Table of Fermi velocity and mean nearest-neighbour distance: crystals that contain niobium

Calculated with r2SCAN in GPAW 26.7.0, the Fermi velocity and mean nearest-neighbour distance of 12 crystals that contain niobium are collected in the table below. Unlike the other columns, the mean atomic mass follows directly from the formula.

```
crystal  structure  mean Fermi velocity (×10⁵ m/s)  mean nearest-neighbour distance (Å)  mean atomic mass (u)
NbRu     CsCl type                             3.2                                 2.74                    97
NbV           Cmmm                             4.2                                 2.67                    72
NbRh          Pmma                             4.2                                 2.75                    98
NbAg        P4/nmm                             4.2                                 2.83                   100
TaNbN2       P-3m1                             4.4                                 2.22                    75
Nb2GeC        R-3m                             5.1                                 2.34                    68
TaNbAs2       R-3m                             5.2                                 2.62                   106
TaNbSi2       R-3m                             5.2                                 2.57                    83
NbH         I4/mmm                             5.7                                 1.96                    47
NbMoN2       P-3m1                             6.0                                 2.19                    54
NbP      rock salt                             7.3                                 2.53                    62
NbC2        P6/mmm                             8.4                                 2.03                    39
```

In most pairs, the crystal with the larger mean nearest-neighbour distance has the lower Fermi velocity. TaNbAs2 and TaNbN2 run against this tendency: TaNbAs2 has the larger mean nearest-neighbour distance (2.62 Å against 2.22 Å), yet its Fermi velocity is higher, 5.2 ×10⁵ m/s against 4.4 ×10⁵ m/s. The comparison of NbAg with NbRu gives one more exception. Although NbAg has the larger mean nearest-neighbour distance (2.83 Å against 2.74 Å), its Fermi velocity is higher than that of NbRu (4.2 ×10⁵ m/s against 3.2 ×10⁵ m/s). The highest Fermi velocity in the table belongs to NbC2, at 8.4 ×10⁵ m/s, and the lowest to NbRu, at 3.2 ×10⁵ m/s.